**Mean nearest-neighbour distance and density of crystals of space group P3m1, calculated values**

I computed the mean nearest-neighbour distance and density for 9 crystals of space group P3m1 with optB86b-vdW, using VASP 6.6.1, and collect the results in the following table. The column of mean atomic mass needs no calculation, since the formula determines it.

| crystal | mean atomic mass (u) | mean nearest-neighbour distance (Å) | density (g/cm³) |
|---|---|---|---|
| HfSiC2 | 57.6 | 1.9799 | 7.3 |
| MgZnO2 | 30.4 | 1.9829 | 4.2 |
| Al2PN | 24.7 | 2.0319 | 2.7 |
| GeSn2C | 80.5 | 2.4691 | 6.2 |
| TaWMoP3 | 92.3 | 2.4722 | 10.3 |
| Mo2Se3S | 76.8 | 2.4959 | 6.4 |
| W2TeSe3 | 122.0 | 2.5809 | 9.3 |
| AlGa3Sb4 | 90.4 | 2.6702 | 5.1 |
| Nb2Cu3Ag | 80.7 | 2.6815 | 8.9 |

I find the highest density for TaWMoP3 (10.3 g/cm³) and the lowest for Al2PN (2.7 g/cm³). In most cases, the crystal with the higher mean atomic mass also has the higher density. The tendency does not hold for AlGa3Sb4 and HfSiC2: although the mean atomic mass of AlGa3Sb4 (90.4 u) is higher than that of HfSiC2 (57.6 u), the density of AlGa3Sb4 (5.1 g/cm³) is lower than that of HfSiC2 (7.3 g/cm³). I find AlGa3Sb4 less dense than HfSiC2 despite its heavier atoms. This follows from the room each atom occupies, 29.406 Å³ in AlGa3Sb4 against 13.143 Å³ in HfSiC2.